Listed below are 8 crystals that contain platinum together with their formation energy, mean nearest-neighbour distance and elastic constant C44. These values were obtained from rev-vdW-DF2 calculations in VASP. The mean atomic mass listed in the table is obtained from the formula and not from the calculations.

```
crystal                formation energy (eV/atom)  mean nearest-neighbour distance (Å)  mean atomic mass (u)  C44 (GPa)
NiPt3 (Cu3Au type)                         -0.059                                 2.73                   161        108
HfPtSi (half-Heusler)                      -0.992                                 2.63                   134         81
PtTe2 (CdI2 type)                          -0.376                                 2.72                   150         34
PtSe2 (CdI2 type)                          -0.378                                 2.54                   118         36
PtTeO (P3m1)                               -0.335                                 2.43                   113         12
TaPtSe4 (P-3m1)                            -0.548                                 2.57                   115         15
HfPtS4 (P3m1)                              -1.094                                 2.47                    84          9
NbPtSe2S2 (P3m1)                           -0.687                                 2.49                    85         19
```

In general, crystals with a higher elastic constant C44 also have a higher mean atomic mass, although the relation is not strict. One exception is HfPtSi, compared with PtTe2. Although the elastic constant C44 of HfPtSi is higher (81 GPa against 34 GPa), its mean atomic mass (134 u) is lower than that of PtTe2 (150 u). Of the crystals in the table, NiPt3 has the highest elastic constant C44, at 108 GPa, and HfPtS4 has the lowest, at 9 GPa.